The Poisson's ratio, minimum optical phonon frequency and longitudinal speed of sound of 11 crystals of four elements appear in the table that follows. They come from calculations with MACE-MPA-0, carried out in MACE 0.3.16.

| crystal | structure | Poisson's ratio | min. optical phonon at Γ (cm⁻¹) | longitudinal speed of sound (km/s) |
|---|---|---|---|---|
| GaBAsP | R3m | 0.2725 | 97.1 | 5.838 |
| Zr2Hf2CN3 | P-3m1 | 0.2623 | 92.3 | 6.577 |
| ZrTi2NbSi8 | Pmm2 | 0.2371 | 80.6 | 7.825 |
| ZrPd3Si2Ge2 | Pm | 0.3743 | 72.3 | 4.328 |
| Fe2Ni5Pd4Pt | Pm | 0.3258 | 72.3 | 5.148 |
| AlIn3Cu4O8 | P2/m | 0.3534 | 39.4 | 5.545 |
| GaAuAsCl | I2_12_12_1 | 0.3127 | 30.9 | 2.581 |
| In6Sb3As2P | Cm | 0.3284 | 13.8 | 3.154 |
| Cs4GePb3Br12 | Im-3m | 0.3117 | -63.2 | 2.732 |
| BaHfAl2O6 | P4/mmm | 0.2859 | -181.1 | 6.481 |
| Sr2HfPbO6 | Fm-3m | 0.2787 | -185.6 | 5.753 |

Of all the crystals listed, ZrPd3Si2Ge2 has the highest Poisson's ratio (0.3743) and ZrTi2NbSi8 the lowest (0.2371). The Poisson's ratio and the longitudinal speed of sound broadly move in opposite directions: the crystals with a higher Poisson's ratio are, for the most part, those with a lower longitudinal speed of sound. This does not hold for every pair. Although the Poisson's ratio of AlIn3Cu4O8 (0.3534) is higher than that of Cs4GePb3Br12 (0.3117), the longitudinal speed of sound of AlIn3Cu4O8 is higher: 5.545 km/s against 2.732 km/s. Averaged over the 3 crystals that contain hafnium, the Poisson's ratio comes to 0.2756, compared with 0.3145 for the rest.

Before going further, check the phonon frequencies in the table for negative values. By convention these denote imaginary frequencies, which show that the structure is not stable as it stands.